Films that contain iridium: mean nearest-neighbour distance and work function

The table lists 10 films that contain iridium together with their mean nearest-neighbour distance and work function, as calculated with PBEsol in the unnamed plane-wave code.

| crystal | crystal structure | film | mean nearest-neighbour distance (Å) | work function (eV) |
|---|---|---|---|---|
| In2Ir(110) | – | 9 Å, In at the surface | 2.687 | 4.380 |
| Ir3W(10-10) | P6_3/mmc | 14.3 Å | 2.675 | 5.133 |
| VIr3(100) | I4/mmm | 7.6 Å | 2.531 | 5.087 |
| Al4CoIr2(0001) | R-3m | 6.6 Å | 2.471 | 4.399 |
| Ga3Co2Ir(110) | P4/mmm | 8.3 Å | 2.446 | 5.021 |
| NiIr2Si6(100) | I4/mmm | 3.9 Å | 2.336 | 4.790 |
| Ni3IrSi4(001) | – | 9 Å, Ir at the surface | 2.333 | 4.906 |
| Co2PtIrSi4(010) | – | 12 Å, Ir at the surface | 2.272 | 4.965 |
| Ba3IrO6(010) | – | 12 Å, O at the surface | 2.127 | 3.624 |
| Ir2Ru3B10(100) | – | 7 Å, Ir at the surface | 1.881 | 5.300 |

The mean nearest-neighbour distance is largest for In2Ir(110) and smallest for Ir2Ru3B10(100), with values of 2.687 Å and 1.881 Å. The work function and the mean nearest-neighbour distance don't seem to be connected in any clear way here.